Calculated formation energy, mean nearest-neighbour distance and density for crystals that contain molybdenum

The table lists formation energy, mean nearest-neighbour distance and density for 13 crystals that contain molybdenum. I calculated every value with MACE-MPA-0, running MACE 0.3.16.

| crystal | formation energy (eV/atom) | mean nearest-neighbour distance (Å) | density (g/cm³) |
|---|---|---|---|
| V4MoN5 (R-3m) | -0.866 | 2.05 | 6.89 |
| ZrMoN2 (P6_3/mmc) | -0.801 | 2.21 | 8.02 |
| TiMoSi4 (F222) | -0.519 | 2.53 | 5.16 |
| Cr2MoN3 (Immm) | -0.309 | 2.06 | 7.33 |
| Cr3Mo3Si2 (R32) | -0.269 | 2.42 | 7.85 |
| Cr3Mo3CN5 (P3m1) | -0.248 | 2.08 | 7.59 |
| Mn5Ir2Mo (Amm2) | -0.139 | 2.54 | 12.30 |
| NbW2MoC4 (Pmm2) | -0.127 | 2.20 | 11.81 |
| TaNbMo (P3m1) | -0.078 | 2.78 | 11.86 |
| W2Mo3 (C2/m) | -0.001 | 2.74 | 13.76 |
| WMo2 (I4/mmm) | -0.001 | 2.74 | 13.17 |
| MoC (rock salt) | 0.167 | 2.18 | 8.68 |
| WMo (R-3m) | 0.387 | 2.71 | 14.22 |

Crystals with a higher density mostly have a higher formation energy as well, though not in every case. Mn5Ir2Mo doesn't follow this. Its density is higher than that of MoC (12.30 g/cm³ against 8.68 g/cm³), yet its formation energy, -0.139 eV/atom, is lower than the 0.167 eV/atom of MoC. The same goes for ZrMoN2 compared with Cr2MoN3. Its density is higher, 8.02 g/cm³ versus 7.33 g/cm³, but its formation energy, at -0.801 eV/atom, is lower than the -0.309 eV/atom of Cr2MoN3. Looking at density, WMo comes out highest at 14.22 g/cm³ and TiMoSi4 lowest at 5.16 g/cm³.